For 13 crystals of three elements, the table gives Debye temperature, mean nearest-neighbour distance, elastic constant C44 and bulk modulus as calculated with PET-OMat-S in UPET.

\begin{tabular}{lrrrrr}
\hline
crystal & structure & elastic Debye temperature (K) & mean nearest-neighbour distance (Å) & C44 (GPa) & bulk modulus (GPa) \\
\hline
NbAlC2 & P4/mmm & 818 & 2.1995 & 148 & 242 \\
Co4WMo & F-43m & 466 & 2.4678 & 126 & 214 \\
V2Ni9W & R3m & 435 & 2.5009 & 70 & 215 \\
Cr4GaIn & P4/nmm & 430 & 2.5112 & 89 & 117 \\
TiPbN2 & R-3m & 422 & 2.2661 & 58 & 148 \\
Al3RhIr2 & P4/mmm & 413 & 2.6008 & 120 & 214 \\
CaGa2H2 & P-3m1 & 371 & 1.8707 & 32 & 47 \\
Al2NiCu4 & R3m & 364 & 2.5274 & 47 & 127 \\
TiNi2Cu & R3m & 332 & 2.5332 & 40 & 150 \\
Hf3TiMo8 & P-4m2 & 306 & 2.8015 & 68 & 197 \\
NaZnP & half-Heusler & 272 & 2.6605 & 8 & 47 \\
La3MnBr3 & Pm-3m & 205 & 3.0337 & 14 & 41 \\
NiCuSn3 & P3m1 & 135 & 2.6950 & 4 & 64 \\
\hline
\end{tabular}

La3MnBr3 has the largest mean nearest-neighbour distance, 3.0337 Å, and CaGa2H2 the smallest, 1.8707 Å. A higher Debye temperature tends to go with a smaller mean nearest-neighbour distance. One exception is V2Ni9W. Its Debye temperature is higher than that of CaGa2H2, 435 K against 371 K, but its mean nearest-neighbour distance is larger, 2.5009 Å against 1.8707 Å.